**Calculated longitudinal speed of sound and bulk modulus for crystals that contain cadmium**

Below are calculated values of the longitudinal speed of sound and bulk modulus for 9 crystals that contain cadmium, obtained with PET-OMAD-S in UPET.

| crystal | structure | longitudinal speed of sound (km/s) | bulk modulus (GPa) |
|---|---|---|---|
| ZnCdTe2 | P3m1 | 3.378 | 43.07 |
| Cd3HgTeSe3 | P3m1 | 3.232 | 47.56 |
| Zn3CdTe3Se | R3m | 3.671 | 49.22 |
| MgAl3InCdS8 | R3m | 5.844 | 79.26 |
| Zn3CdS4 | P-43m | 4.975 | 71.34 |
| K4CdAsP | R3m | 3.252 | 15.87 |
| Cd3SnTe4 | Imma | 3.319 | 49.37 |
| ZnCdO2 | R3m | 4.875 | 115.89 |
| CdAg2SiSe4 | I-42m | 3.696 | 56.01 |

As a rule, though not in every case, the crystals with a higher bulk modulus are also those with a higher longitudinal speed of sound. Cd3HgTeSe3 and ZnCdTe2 run against this tendency. Although the bulk modulus of Cd3HgTeSe3 is higher, 47.56 GPa as against 43.07 GPa, its longitudinal speed of sound (3.232 km/s) is lower than that of ZnCdTe2 (3.378 km/s). For the 4 crystals that contain tellurium, the mean longitudinal speed of sound comes to 3.400 km/s, and for the rest it comes to 4.528 km/s.